Numerical experiment: formation energy and minimum direct gap of crystals that contain chlorine

Recorded below are the formation energy and minimum direct gap of 10 crystals that contain chlorine. Every value was calculated with rev-vdW-DF2 using Quantum ESPRESSO.

| crystal | formation energy (eV/atom) | minimum direct gap (eV) |
|---|---|---|
| MgCl2 (CdI2 type) | -2.080 | 5.36 |
| MgCl2 (R-3m) | -2.072 | 5.34 |
| SnCl2 (Pnma) | -1.198 | 3.30 |
| CaGeCl4 (P4/nmm) | -1.595 | 3.24 |
| BaGeCl4 (P4/nmm) | -1.838 | 2.93 |
| Hg3Bi2S2Cl8 (C2/m) | -0.854 | 2.89 |
| PbICl (Pnma) | -1.134 | 2.76 |
| CdPb2Cl6 (P3m1) | -1.238 | 2.67 |
| BaSnPCl (R3m) | -1.261 | 1.16 |
| AuCl3 (P2_1/c) | -0.405 | 1.12 |

On the whole, the minimum direct gap is smaller where the formation energy is higher. The tendency fails for Hg3Bi2S2Cl8 relative to BaSnPCl: the formation energy is higher for Hg3Bi2S2Cl8 (-0.854 eV/atom, as against -1.261 eV/atom), whereas the minimum direct gap is larger (2.89 eV, as against 1.16 eV). MgCl2 (CdI2 type) shows the largest minimum direct gap in the table (5.36 eV), AuCl3 the smallest (1.12 eV).